## Longitudinal speed of sound, minimum optical phonon frequency and Young's modulus across crystals that contain magnesium

We calculate the longitudinal speed of sound, minimum optical phonon frequency and Young's modulus of 11 crystals that contain magnesium with SevenNet-l3i5, using SevenNet, and collect the results below. The mean atomic mass does not come from the calculations. It follows directly from the formula.

```json
[
  {"crystal": "Mg4ZrSiO8 (C2/m)", "mean atomic mass (u)": 25, "longitudinal speed of sound (km/s)": 7.920, "min. optical phonon at Γ (cm⁻¹)": 108.9, "Young's modulus (GPa)": 175.8},
  {"crystal": "Mg2Si (antifluorite)", "mean atomic mass (u)": 26, "longitudinal speed of sound (km/s)": 6.771, "min. optical phonon at Γ (cm⁻¹)": 192.5, "Young's modulus (GPa)": 65.4},
  {"crystal": "MgZnSiO4 (I2_12_12_1)", "mean atomic mass (u)": 26, "longitudinal speed of sound (km/s)": 6.939, "min. optical phonon at Γ (cm⁻¹)": 96.0, "Young's modulus (GPa)": 117.5},
  {"crystal": "Mg3GaInO6 (R3m)", "mean atomic mass (u)": 32, "longitudinal speed of sound (km/s)": 6.685, "min. optical phonon at Γ (cm⁻¹)": 60.0, "Young's modulus (GPa)": 135.3},
  {"crystal": "Mg3Si2GeP6 (C2)", "mean atomic mass (u)": 32, "longitudinal speed of sound (km/s)": 6.276, "min. optical phonon at Γ (cm⁻¹)": 83.8, "Young's modulus (GPa)": 61.8},
  {"crystal": "Mg4ZrHfO8 (C2/m)", "mean atomic mass (u)": 35, "longitudinal speed of sound (km/s)": 6.553, "min. optical phonon at Γ (cm⁻¹)": 84.3, "Young's modulus (GPa)": 157.2},
  {"crystal": "SrMgGe (half-Heusler)", "mean atomic mass (u)": 62, "longitudinal speed of sound (km/s)": 4.110, "min. optical phonon at Γ (cm⁻¹)": 155.9, "Young's modulus (GPa)": 38.8},
  {"crystal": "MgPbSeS (R3m)", "mean atomic mass (u)": 86, "longitudinal speed of sound (km/s)": 3.867, "min. optical phonon at Γ (cm⁻¹)": 55.8, "Young's modulus (GPa)": 67.7},
  {"crystal": "Mg2Bi (I4/mmm)", "mean atomic mass (u)": 86, "longitudinal speed of sound (km/s)": 3.097, "min. optical phonon at Γ (cm⁻¹)": 52.2, "Young's modulus (GPa)": 24.9},
  {"crystal": "MgZnHg3Te5 (Cm)", "mean atomic mass (u)": 133, "longitudinal speed of sound (km/s)": 2.907, "min. optical phonon at Γ (cm⁻¹)": 21.7, "Young's modulus (GPa)": 35.5},
  {"crystal": "MgHg4Te4Se (I-4)", "mean atomic mass (u)": 142, "longitudinal speed of sound (km/s)": 2.792, "min. optical phonon at Γ (cm⁻¹)": 18.9, "Young's modulus (GPa)": 32.7}
]
```

Crystals with a higher mean atomic mass mostly have a lower minimum optical phonon frequency. The trend fails for SrMgGe against Mg3GaInO6: SrMgGe leads in mean atomic mass (62 u against 32 u), but its minimum optical phonon frequency is higher (155.9 cm⁻¹ against 60.0 cm⁻¹). Averaged over the 4 crystals that contain silicon, the minimum optical phonon frequency is 120.3 cm⁻¹. The other crystals average 64.1 cm⁻¹. Mg2Si has the highest minimum optical phonon frequency in the table, at 192.5 cm⁻¹, and MgHg4Te4Se the lowest, at 18.9 cm⁻¹.

Calculations like these leave open whether every listed crystal can be made, and some exist only on paper.